### Computed values of Drude plasma energy, product of resistivity and mean free path and formation energy for crystals that contain cobalt

Calculations with PBEsol in VASP 6.6.1 gave the Drude plasma energy, product of resistivity and mean free path and formation energy of 7 crystals that contain cobalt, which are collected in this table.

| crystal | structure | Drude plasma energy (eV) | resistivity × mean free path (×10⁻¹⁶ Ω m²) | formation energy (eV/atom) |
|---|---|---|---|---|
| CdCo3N | Pm-3m | 3.6 | 10.87 | -0.072 |
| Co2RhMo | P3m1 | 5.6 | 6.18 | 0.094 |
| Al3CoNiCu | P3m1 | 4.9 | 11.87 | -0.502 |
| TiCo3 | Cu3Au type | 5.0 | 6.57 | -0.285 |
| Co2NiRh | P3m1 | 5.8 | 6.74 | 0.062 |
| CoWSi2Ge2 | P4/mmm | 4.4 | 17.12 | -0.131 |
| Co2Rh | CdI2 type | 6.7 | 5.13 | 0.089 |

The highest formation energy in the table, 0.094 eV/atom, was found for Co2RhMo. The lowest, -0.502 eV/atom, was found for Al3CoNiCu. Crystals with a higher formation energy mostly had a smaller product of resistivity and mean free path.

The tendency did not hold for CdCo3N and TiCo3. CdCo3N had a formation energy of -0.072 eV/atom and a product of resistivity and mean free path of 10.87 ×10⁻¹⁶ Ω m², while TiCo3 had -0.285 eV/atom and 6.57 ×10⁻¹⁶ Ω m², so the higher formation energy came with the larger product of resistivity and mean free path. A mean formation energy of 0.082 eV/atom was found for the 3 crystals that contain rhodium, compared with -0.247 eV/atom for the remaining ones.